# Crystals that contain potassium: computed elastic constant C44, minimum direct gap and effective electron mass

Calculated values of the elastic constant C44, minimum direct gap and effective electron mass are reported for 8 crystals that contain potassium. All calculations were performed with the unnamed plane-wave code at the PBEsol level.

<table>
<tr><th>crystal</th><th>structure</th><th>C44 (GPa)</th><th>minimum direct gap (eV)</th><th>electron mass (mₑ)</th></tr>
<tr><td>K2BrClO6</td><td>R3m</td><td>12</td><td>4.318</td><td>0.98</td></tr>
<tr><td>K4Br3Cl</td><td>Im-3m</td><td>6</td><td>4.150</td><td>0.34</td></tr>
<tr><td>KNa2AsO4</td><td>I-42m</td><td>25</td><td>3.872</td><td>0.45</td></tr>
<tr><td>K3I2Cl</td><td>P-3m1</td><td>11</td><td>3.783</td><td>0.36</td></tr>
<tr><td>K2Na3I5</td><td>I4/mmm</td><td>5</td><td>3.534</td><td>0.29</td></tr>
<tr><td>KAgO</td><td>I4/mmm</td><td>9</td><td>1.688</td><td>0.55</td></tr>
<tr><td>KLiO</td><td>I4/mmm</td><td>5</td><td>1.597</td><td>0.49</td></tr>
<tr><td>K2Na2I2O</td><td>I4/mmm</td><td>5</td><td>1.431</td><td>0.31</td></tr>
</table>

A broad positive correlation between elastic constant C44 and minimum direct gap is observed, with a higher elastic constant C44 mostly going together with a larger minimum direct gap. One counterexample is found in K3I2Cl, whose elastic constant C44 is higher than that of K4Br3Cl (11 GPa against 6 GPa) while its minimum direct gap is smaller (3.783 eV against 4.150 eV).